Listed below are 9 crystals that contain manganese. Their density of states near the Fermi level and degree of spin polarisation near the Fermi level were calculated in FLEUR MaX-R8.1 with PBEsol. Prior structure relaxation: r2SCAN. Unlike the other columns, mean atomic mass follows directly from the formula.

| crystal | structure | DOS within 0.2 eV of the Fermi level (states/eV per atom) | mean atomic mass (u) | degree of spin polarisation (%) |
|---|---|---|---|---|
| MnNi3 | I4/mmm | 1.294 | 57.75 | 0.4 |
| ZrMn2 | cubic Laves | 1.137 | 67.03 | 46.0 |
| MnPtAs | P4_2/mmc | 0.447 | 108.31 | 8.2 |
| Mn2Pd5Pt | P4/mmm | 1.028 | 104.63 | 3.1 |
| MnBi | NiAs type | 0.547 | 131.96 | 5.6 |
| MnPt | P4/mmm | 0.417 | 125.01 | 25.7 |
| MnO | wurtzite | 0.108 | 35.47 | 53.0 |
| MnSb | NiAs type | 0.559 | 88.35 | 0.8 |
| SrMnAuAs2 | I-4m2 | 0.252 | 97.87 | 65.5 |

Where degree of spin polarisation near the Fermi level is higher, density of states near the Fermi level is mostly lower. Against the trend, ZrMn2 has a higher degree of spin polarisation near the Fermi level than MnBi, 46.0 % against 5.6 %, while its density of states near the Fermi level of 1.137 states/eV per atom is higher than the 0.547 states/eV per atom of MnBi.